Calculated values of the outward shift of the neighbours and maximum shift of a host atom are presented for 6 platinum vacancies. The calculations were carried out with tblite at the GFN1-xTB level.

| crystal | crystal structure | defect | mean outward shift of neighbours (Å) | max. shift of a host atom (Å) |
|---|---|---|---|---|
| Pt7Sb | Fm-3m | Pt vacancy (next to 10 Pt and 2 Sb), cell of 31 atoms | −0.09 | 0.200 |
| PtSe2 | CdI2 type | Pt vacancy, −1.5% biaxial strain in the (0001) plane, cell of 26 atoms | 0.23 | 0.239 |
| Pt4SeS7 | – | Pt vacancy (next to 6 S), sheet, cell of 35 atoms | 0.26 | 0.273 |
| PtS | P4_2/mmc | Pt vacancy, +1.5% biaxial strain in the (001) plane, cell of 31 atoms | −0.21 | 0.312 |
| PtS2 | – | Pt vacancy, sheet, cell of 35 atoms | −0.26 | 0.690 |
| Pt4Se7S | – | Pt vacancy (site 3 of 3), sheet, cell of 23 atoms | −0.21 | 0.780 |

On the whole, the data show an inverse tendency, with a smaller outward shift of the neighbours mostly found alongside a larger maximum shift of a host atom. Comparing the Pt vacancy in Pt4SeS7 with the Pt vacancy in Pt7Sb illustrates a departure from the trend. With a maximum shift of a host atom of 0.273 Å against 0.200 Å, the Pt vacancy in Pt4SeS7 might be expected to follow the pattern, yet its outward shift of the neighbours of 0.26 Å is larger than the −0.09 Å found for the Pt vacancy in Pt7Sb. Across the table, the maximum shift of a host atom spans from 0.200 Å in the Pt vacancy in Pt7Sb up to 0.780 Å in the Pt vacancy in Pt4Se7S.